Here are 8 niobium-doped crystals. The columns show distance to the site's neighbours and change in volume per atom. These are calculated values. The method is PBEsol, and the program is Quantum ESPRESSO.

```
crystal    crystal structure                      defect  mean distance to neighbours (Å)  change in volume (%)
La2Ti2O7               Fd-3m  Nb-doped, cell of 44 atoms                            1.999                 1.027
CsGaRe2O6             P4/mmm  Nb-doped, cell of 30 atoms                            2.054                 0.648
TaW2MoN4               P-3m1  Nb-doped, cell of 32 atoms                            2.216                -0.001
TiTaC2                  R-3m  Nb-doped, cell of 28 atoms                            2.207                 0.016
IrRuO4                  Cmmm  Nb-doped, cell of 24 atoms                            1.980                 1.674
TaB2                  P6/mmm  Nb-doped, cell of 24 atoms                            2.429                 0.103
MoO3               ReO3 type  Nb-doped, cell of 32 atoms                            1.950                 1.293
TiTaSi2                 Immm  Nb-doped, cell of 32 atoms                            2.814                 0.574
```

A larger distance to the site's neighbours mostly goes with a smaller change in volume per atom. The link is not strict. Nb-doped TiTaSi2 and Nb-doped TaW2MoN4 break this trend. Nb-doped TiTaSi2 has the larger distance to the site's neighbours of the two, 2.814 Å against 2.216 Å. Yet its change in volume per atom is larger: 0.574 % against -0.001 %. Averages help here. The 4 crystals that contain oxygen reach a mean change in volume per atom of 1.160 %. The rest give a mean of 0.173 %. The top value of the change in volume per atom belongs to Nb-doped IrRuO4: 1.674 %. The bottom value belongs to Nb-doped TaW2MoN4: -0.001 %.